Calculations with SCAN in VASP gave the densities of states near the Fermi level of 7 crystals of four elements shown in the table. The calculations use structures previously relaxed with r2SCAN. The mean atomic mass is not a calculated result. It follows from the chemical formula.

\begin{tabular}{lrrr}
\hline
crystal & structure & DOS within 0.2 eV of the Fermi level (states/eV per atom) & mean atomic mass (u) \\
\hline
HfTa2Nb2C5 & R3m & 0.27 & 78.63 \\
Co2CuPtO4 & P2/m & 0.27 & 55.06 \\
TiNi2PtSi4 & Pm & 0.42 & 59.08 \\
ZrTiMoN3 & I4mm & 0.46 & 46.18 \\
In4BSb4As & R-3m & 0.48 & 103.21 \\
GaIn4Sb4As & R-3m & 0.57 & 109.10 \\
Ta3Nb3AlPt & R3 & 1.18 & 130.45 \\
\hline
\end{tabular}

The data show a general tendency for density of states near the Fermi level to increase as mean atomic mass increases. The tendency does not hold for HfTa2Nb2C5 compared with ZrTiMoN3. Although HfTa2Nb2C5 has the higher mean atomic mass (78.63 u, against 46.18 u for ZrTiMoN3), its density of states near the Fermi level of 0.27 states/eV per atom is lower than the 0.46 states/eV per atom of ZrTiMoN3.